### Calculated density of states near the Fermi level, mean nearest-neighbour distance and band gap, crystals of three elements

This table holds density of states near the Fermi level, mean nearest-neighbour distance and band gap of 15 crystals of three elements. None of it is measured. I calculated everything with SCAN in VASP. The mean atomic mass column comes straight from the formula.

| crystal | structure | DOS within 0.2 eV of the Fermi level (states/eV per atom) | mean atomic mass (u) | mean nearest-neighbour distance (Å) | band gap (eV) |
|---|---|---|---|---|---|
| Sc2AlAg | F-43m | 1.4 | 56.19 | 2.927 | 0.0 |
| MnCoNi6 | R-3m | 1.1 | 58.25 | 2.405 | 0.0 |
| MnFe2Si | Heusler | 0.9 | 48.68 | 2.392 | 0.0 |
| TiTaC | P-3m1 | 0.8 | 80.28 | 2.154 | 0.0 |
| ZrAlNi2 | Heusler | 0.7 | 58.90 | 2.624 | 0.0 |
| Pt2WMo | P4/mmm | 0.7 | 167.49 | 2.683 | 0.0 |
| NbMoC2 | Pmm2 | 0.6 | 53.22 | 2.211 | 0.0 |
| MgNi2Sn | Heusler | 0.5 | 65.10 | 2.630 | 0.0 |
| TaMoN2 | P-6m2 | 0.4 | 76.23 | 2.199 | 0.0 |
| TiWC2 | P-4m2 | 0.4 | 63.93 | 2.013 | 0.0 |
| HfTiAl4 | F-43m | 0.3 | 55.71 | 2.735 | 0.0 |
| ZrWN | P3m1 | 0.3 | 96.36 | 2.167 | 0.0 |
| SiH2Se | P4/mmm | 0.3 | 27.27 | 1.855 | 0.0 |
| Mg2CdCu | Heusler | 0.3 | 56.14 | 2.828 | 0.0 |
| TaAl2Cu | P4/mmm | 0.3 | 74.61 | 2.713 | 0.0 |

The mean nearest-neighbour distance is largest for Sc2AlAg, with 2.927 Å, and smallest for SiH2Se, with 1.855 Å. Sorting by density of states near the Fermi level gives no clear order in the mean nearest-neighbour distance.